Calculated values of maximum atomic spin moments follow for 8 crystals that contain iron. Method: PBE. Program: VASP. Geometry relaxation was done with a different method, PBEsol, before these calculations. The mean atomic mass is not a calculated result. It follows from the formula.

| crystal | structure | max. spin moment of an atom (μB) | mean atomic mass (u) |
|---|---|---|---|
| Fe3O4 | Fd-3m | 3.5 | 33.1 |
| FeCoB2 | P2_1/m | 1.0 | 34.1 |
| Fe3Co2Ni2 | Cm | 2.6 | 57.5 |
| FeCoNi2 | Pmmm | 2.5 | 58.0 |
| LuFe6Si3Ge3 | P-6m2 | 1.2 | 62.5 |
| InFe3Co4 | Pmmm | 2.8 | 64.8 |
| Fe3Ni3Se4 | Cm | 2.6 | 65.9 |
| CdFeTeS | Pmmm | 3.0 | 82.0 |

In this table the maximum atomic spin moment and the mean atomic mass show no clear relation. Fe3O4 has the largest maximum atomic spin moment in the table, at 3.5 μB. FeCoB2 has the smallest, at 1.0 μB.